The table below lists the density and Young's modulus of 19 crystals of space group Cm, calculated with PET-OMAD-S in UPET.

```
crystal        density (g/cm³)  Young's modulus (GPa)
ZnCdHgSe3                 6.49                  49.46
TaNb2Al7Cu                5.99                 189.78
AlIn2BSb4                 5.52                  61.21
Mg4Te3S                   3.51                  32.27
Zr2HfWC4                 10.42                 403.46
TaAl7CuMo2                6.37                 216.31
Ta5SbAs3                 12.37                 172.84
BeCd4Te3Se2               5.73                  45.25
Sb4AsPS4                  5.24                  55.28
Al3Ga2Sb2As2P             4.37                  81.99
ScAl3N4                   3.33                 203.11
SiGe11                    5.08                 100.76
AlB2SbAsP                 4.43                 143.63
TaNb3Bi2As2              10.80                 168.59
Si4SnC5                   4.28                 345.24
AlGa4Sb4As                5.26                  73.59
Al5SbAs3P                 3.63                  89.46
Al6AsP5                   2.60                 106.12
Nb2SbPS2                  5.98                 122.24
```

In terms of density, Ta5SbAs3 comes out on top with 12.37 g/cm³, and Al6AsP5 at the bottom with 2.60 g/cm³. In this set of crystals, Young's modulus and density do not appear to be related in any clear way. A mean density of 8.88 g/cm³ is obtained for the 4 crystals that contain tantalum, compared with 5.06 g/cm³ for the others.